### Calculated formation energy, mean nearest-neighbour distance and density of crystals of space group P6_3/mmc that contain gold

Below are 16 crystals of space group P6_3/mmc that contain gold with their formation energy, mean nearest-neighbour distance and density. All values were calculated with PET-OMAD-S in UPET 0.3.1.

```
crystal  formation energy (eV/atom)  mean nearest-neighbour distance (Å)  density (g/cm³)
Au2Bi                        0.0788                                2.890           15.940
Au2Ge                        0.0707                                2.726           14.724
CuAu2                        0.0051                                2.604           16.573
Ag3Au                       -0.0318                                2.855           12.947
Au2Sn                       -0.0448                                2.813           14.483
InAu2                       -0.0986                                2.783           15.095
K5AuP2                      -0.3763                                2.901            2.981
Mg3Au                       -0.3948                                2.726            5.646
Cs3AuTe                     -0.4192                                3.662            3.957
K5AuAs2                     -0.4212                                2.982            3.349
MgGaAu2                     -0.4451                                2.699           11.380
MgAlAu2                     -0.5257                                2.688           10.499
Cs3AuS                      -0.5526                                3.375            4.287
KAuTe                       -0.6011                                3.013            6.545
RbAuTe                      -0.6056                                3.059            6.872
BaAuAs                      -0.9086                                2.892            8.491
```

On the whole, crystals with a higher density have a smaller mean nearest-neighbour distance, though not without exceptions. There are exceptions, such as Au2Bi compared with MgAlAu2. The density is higher for Au2Bi, at 15.940 g/cm³ rather than 10.499 g/cm³, and yet the mean nearest-neighbour distance is larger, at 2.890 Å rather than 2.688 Å. The mean nearest-neighbour distance is largest for Cs3AuTe, at 3.662 Å, and smallest for CuAu2, at 2.604 Å.